**Table of net spin moment per atom, density of states near the Fermi level and degree of spin polarisation near the Fermi level for crystals that contain manganese**

The table below lists net spin moment per atom, density of states near the Fermi level and degree of spin polarisation near the Fermi level for 13 crystals that contain manganese, calculated with vdW-DF-cx in SIESTA. All structures had been relaxed with PBE before these calculations. Mean atomic mass is taken from the formula and is not an output of the calculations.

\begin{tabular}{lrrrrr}
\hline
crystal & structure & mean atomic mass (u) & net moment per atom (μB) & DOS within 0.2 eV of the Fermi level (states/eV per atom) & degree of spin polarisation (\%) \\
\hline
V3Mn3Ga2N2 & P-4m2 & 48.51 & 0.37 & 0.84 & 2.6 \\
MnNi3 & Cu3Au type & 57.75 & 1.13 & 1.15 & 7.8 \\
Mn3CoSi4 & R3 & 42.01 & 0.18 & 0.73 & 9.0 \\
Mn3Ni3Ge2 & Amm2 & 60.77 & 0.79 & 1.00 & 9.2 \\
MnPd3 & Cu3Au type & 93.55 & 1.12 & 0.96 & 11.9 \\
BaMnSb2 & I4/mmm & 108.95 & 1.05 & 0.78 & 17.2 \\
MnPt3 & Cu3Au type & 160.04 & 1.05 & 0.82 & 21.6 \\
La2VMnO6 & P4/mmm & 47.97 & 0.48 & 0.43 & 23.9 \\
LaMnO3 & cubic perovskite & 48.37 & 0.72 & 0.23 & 25.8 \\
Ta3Mn3Sb2 & Pmm2 & 118.90 & 0.68 & 0.66 & 28.2 \\
MnFe4Ni3Pt2 & Pm & 84.46 & 1.71 & 0.73 & 41.5 \\
La2MnFeO6 & P4/mmm & 48.46 & 0.64 & 0.31 & 43.0 \\
Mn2NiAuSb2 & R3m & 101.51 & 1.50 & 0.23 & 55.2 \\
\hline
\end{tabular}

In most pairs of crystals, the one with the higher degree of spin polarisation near the Fermi level has the lower density of states near the Fermi level. The tendency does not hold for MnPt3 and Mn3CoSi4. With degree of spin polarisation near the Fermi level values of 21.6 % and 9.0 %, the density of states near the Fermi level of MnPt3 is higher: 0.82 states/eV per atom against 0.73 states/eV per atom.

The 3 entries that contain lanthanum have an average density of states near the Fermi level of 0.32 states/eV per atom, compared with 0.79 states/eV per atom for all other entries. Down the group, density of states near the Fermi level falls at each step: MnNi3 1.15 states/eV per atom, MnPd3 0.96 states/eV per atom, MnPt3 0.82 states/eV per atom.